### Films with (100) faces: density of states near the Fermi level, surface energy, maximum atomic spin moment and work function

This table holds calculated density of states near the Fermi level, surface energy, maximum atomic spin moment and work function for 9 films with (100) faces. The method was PBEsol, and the program was GPAW 26.7.0.

| crystal | crystal structure | film | DOS within 0.2 eV of the Fermi level (states/eV per atom) | surface energy (J/m²) | max. spin moment of an atom (μB) | work function (eV) |
|---|---|---|---|---|---|---|
| FeCoPt(100) | Imm2 | 5.3 Å | 1.08 | 2.4 | 3.0 | 4.6 |
| Co4NiPt2(100) | C2/m | 8.5 Å | 1.24 | 2.5 | 1.9 | 5.0 |
| Fe2Ni5(100) | C2/m | 15.0 Å | 1.11 | 2.7 | 2.7 | 4.9 |
| Co3Pd(100) | Imm2 | 7.7 Å | 1.10 | 2.5 | 2.0 | 4.5 |
| TaMnGe4(100) | C2/m | 12.4 Å | 0.55 | 1.2 | 1.7 | 4.6 |
| MnFeB2(100) | Pmn2_1 | 8.9 Å | 0.57 | 3.5 | 2.6 | 4.8 |
| NbCrC(100) | P4/nmm | 6.2 Å | 0.70 | 3.5 | 0.9 | 4.0 |
| Fe3Ni2Pt(100) | C2/m | 7.7 Å | 0.93 | 2.6 | 2.9 | 4.3 |
| CeRu2Si2(100) | I4/mmm | 6.2 Å | 1.51 | 2.3 | 0.2 | 4.2 |

Of all entries, CeRu2Si2(100) shows the highest density of states near the Fermi level, 1.51 states/eV per atom. At the other end is TaMnGe4(100), with 0.55 states/eV per atom. Sorting by surface energy does not sort the density of states near the Fermi level in any clear way.